# Crystals that contain silicon and their band gap and effective electron mass

The following table gives the band gap and effective electron mass of 12 crystals that contain silicon, as calculated with PBE in VASP. Structural relaxation had been carried out separately, with r2SCAN, prior to these calculations. The mean atomic mass given in the table was not a result of the calculations but followed directly from the chemical formula.

```
crystal            band gap (eV)  mean atomic mass (u)  electron mass (mₑ)
Si4GeC (C222_1)            0.352                    33                0.25
HfSi2SnO8 (I-4)            3.067                    40                0.46
LuYSi2O7 (C2)              4.843                    39                0.51
Si3SnO8 (P2)               3.909                    28                0.37
SiSn3O8 (P2)               1.788                    43                0.22
SnSiO4 (Pnc2)              2.641                    35                0.28
HfSiGeSnO8 (I-4)           2.737                    44                0.36
SiGeO4 (P2_1)              4.541                    27                0.54
Zn4SiGeO8 (I-4)            2.402                    35                0.30
Zn2SiSnN4 (Pc)             1.588                    42                0.20
Zn4SiGeSn2N8 (P1)          1.276                    44                0.16
SnSiO4 (Fmmm)              2.394                    35                0.53
```

Of the crystals in the table, SiGeO4 had the largest effective electron mass, at 0.54 mₑ, and Zn4SiGeSn2N8 the smallest, at 0.16 mₑ. Crystals with a larger band gap generally also had a larger effective electron mass. This did not hold for Si3SnO8 and SnSiO4 (Fmmm). The band gap of Si3SnO8, 3.909 eV, exceeded that of SnSiO4 (Fmmm), 2.394 eV, but the effective electron mass of Si3SnO8 was smaller, at 0.37 mₑ against 0.53 mₑ. Another exception involved Zn2SiSnN4 and Si4GeC. Although Zn2SiSnN4 had the larger band gap, at 1.588 eV against 0.352 eV for Si4GeC, its effective electron mass of 0.20 mₑ was smaller than the 0.25 mₑ found for Si4GeC. The band gap was almost equal for Zn4SiGeO8 (2.402 eV) and SnSiO4 (Fmmm) (2.394 eV), whereas the effective electron mass was 0.30 mₑ for the former and 0.53 mₑ for the latter. Separating the 9 crystals that contain oxygen from the others gave a mean effective electron mass of 0.40 mₑ for the former and 0.20 mₑ for the latter.